Below you will find 9 crystals that contain vanadium. Their formation energy and volume per atom were calculated with PBE+D3(BJ), and the unnamed code was the program used. The column with the mean atomic mass is worked out from the formula and is not an output of the calculations.

| crystal | structure | formation energy (eV/atom) | volume per atom (Å³) | mean atomic mass (u) |
|---|---|---|---|---|
| Zr3VSe7S | P3m1 | -1.18 | 22.546 | 76 |
| ScVBr6 | P-31m | -1.48 | 29.156 | 72 |
| VSnSeS3 | P2_1/m | -0.59 | 20.392 | 57 |
| VWMo2S8 | Imm2 | -1.00 | 17.052 | 57 |
| VWMo2SeO7 | Cm | -1.74 | 12.557 | 51 |
| VBrO | Pmmn | -1.68 | 17.703 | 49 |
| ScVF6 | P-31m | -3.13 | 14.881 | 26 |
| V2O5 | C2/m | -2.09 | 11.848 | 26 |
| LiV2O5 | Pmmn | -2.32 | 11.657 | 24 |

As a general pattern, the volume per atom tends to be larger where the mean atomic mass is higher. Some crystals may not follow it. Exceptions do occur, such as Zr3VSe7S compared with ScVBr6. With 76 u against 72 u, Zr3VSe7S has the higher mean atomic mass, but its volume per atom (22.546 Å³) is smaller than that of ScVBr6 (29.156 Å³).

Among these crystals, ScVBr6 has the largest volume per atom (29.156 Å³). The smallest value, 11.657 Å³, is found for LiV2O5. Here is another way to group the data. Taking only the 4 crystals that contain oxygen, the mean volume per atom is 13.441 Å³. All the others give 20.805 Å³.